Calculated work function, density of states near the Fermi level and surface energy of films with (11-20) faces that contain sulfur

Listed here are work function, density of states near the Fermi level and surface energy for 13 films with (11-20) faces that contain sulfur. The values were obtained from calculations with PBE in Quantum ESPRESSO.

| crystal | crystal structure | film | work function (eV) | DOS within 0.2 eV of the Fermi level (states/eV per atom) | surface energy (J/m²) |
|---|---|---|---|---|---|
| Mn2TeS(11-20) | R3m | 6.3 Å | 4.96 | 0.4 | 0.31 |
| ZnCuSeS(11-20) | P3m1 | 7.6 Å | 5.69 | 0.5 | 0.38 |
| Ni2SeS(11-20) | P-6m2 | 5.4 Å | 5.01 | 0.8 | 0.44 |
| Cd3TeS2(11-20) | P-3m1 | 6.0 Å | 4.94 | 0.5 | 0.51 |
| Al4P2S3(11-20) | P-6m2 | 11.3 Å | 4.87 | 0.2 | 0.54 |
| Cd5Se2S3(11-20) | R-3m | 5.9 Å | 5.00 | 0.4 | 0.61 |
| TaS(11-20) | WC type | 6.5 Å | 3.97 | 0.7 | 1.10 |
| Nb4CS2N(11-20) | P-3m1 | 6.6 Å | 3.98 | 0.6 | 1.48 |
| Al2CS(11-20) | R-3m | 4.8 Å | 4.05 | 0.3 | 1.58 |
| TiS(11-20) | WC type | 8.2 Å | 3.69 | 0.9 | 1.64 |
| Zr2CS(11-20) | P6_3/mmc | 3.4 Å | 3.99 | 0.6 | 1.73 |
| ZrTiCS(11-20) | R3m | 5.0 Å | 3.61 | 0.6 | 1.92 |
| Nb4PC2S(11-20) | P-6m2 | 5.0 Å | 4.05 | 0.5 | 2.05 |

ZnCuSeS(11-20) shows the largest work function of the table and ZrTiCS(11-20) the smallest. Crystals with a larger work function mostly have a lower surface energy. An exception is seen for Nb4PC2S(11-20) and TaS(11-20): Nb4PC2S(11-20) has the larger work function of the two (4.05 eV against 3.97 eV), yet its surface energy is higher (2.05 J/m² against 1.10 J/m²).